Calculated density of states near the Fermi level and formation energy of crystals of space group Pn-3m

This table contains calculated density of states near the Fermi level and formation energy for 6 crystals of space group Pn-3m. Method: r2SCAN. Code: GPAW. The column of mean atomic mass is obtained directly from the composition.

| crystal | DOS within 0.2 eV of the Fermi level (states/eV per atom) | mean atomic mass (u) | formation energy (eV/atom) |
|---|---|---|---|
| Cd3P2 | 0.07 | 79.84 | 0.05 |
| Sn3P2 | 0.32 | 83.62 | 0.37 |
| Zn3Bi2 | 0.22 | 122.82 | 0.26 |
| Cd3Bi2 | 0.34 | 151.04 | 0.16 |
| Zn3P2 | 0.09 | 51.62 | -0.08 |
| Zn3As2 | 0.12 | 69.20 | -0.04 |

The table shows a broad positive relation between mean atomic mass and density of states near the Fermi level: a higher mean atomic mass usually accompanies a higher density of states near the Fermi level. An exception is Cd3P2: its mean atomic mass is higher than that of Zn3P2 (79.84 u against 51.62 u), yet its density of states near the Fermi level is lower (0.07 states/eV per atom against 0.09 states/eV per atom).